This table contains maximum zone-centre phonon frequency without LO shift, effective electron mass and minimum optical phonon frequency of 10 crystals that contain sodium. The values come from PBEsol calculations run in GPAW 26.7.0.

\begin{tabular}{lrrr}
\hline
crystal & max. phonon at Γ, no LO shift (cm⁻¹) & electron mass (mₑ) & min. optical phonon at Γ (cm⁻¹) \\
\hline
Na2PdF6 (Fm-3m) & 605.5 & 1.504 & -111.22 \\
NaSbF6 (Fm-3m) & 627.7 & 0.875 & -35.58 \\
NaAlH4 (P4\_2/nmc) & 1768.5 & 0.627 & -369.46 \\
CsNaH2 (R-3m) & 792.5 & 0.492 & 61.41 \\
NaTlI2 (P4/mmm) & 108.2 & 0.432 & 22.99 \\
Na5Br2Cl3 (C2/m) & 185.3 & 0.353 & 68.69 \\
BaNa3LuSe4 (P-43m) & 220.4 & 0.304 & 38.32 \\
Na2Li2TeSe (R3m) & 278.4 & 0.247 & 56.44 \\
NaBiS2 (R-3m) & 252.5 & 0.234 & 92.05 \\
Na3Sb (P6\_3/mmc) & 199.5 & 0.067 & 44.77 \\
\hline
\end{tabular}

A larger effective electron mass mostly goes with a lower minimum optical phonon frequency in this table. CsNaH2 and BaNa3LuSe4 do not follow this tendency. CsNaH2 has the larger effective electron mass (0.492 mₑ against 0.304 mₑ), but its minimum optical phonon frequency is higher (61.41 cm⁻¹ against 38.32 cm⁻¹). The effective electron mass ranges from 0.067 mₑ for Na3Sb to 1.504 mₑ for Na2PdF6.

The phonon table lists imaginary frequencies as negative numbers. Any such entry indicates that the structure, in this form, is not stable.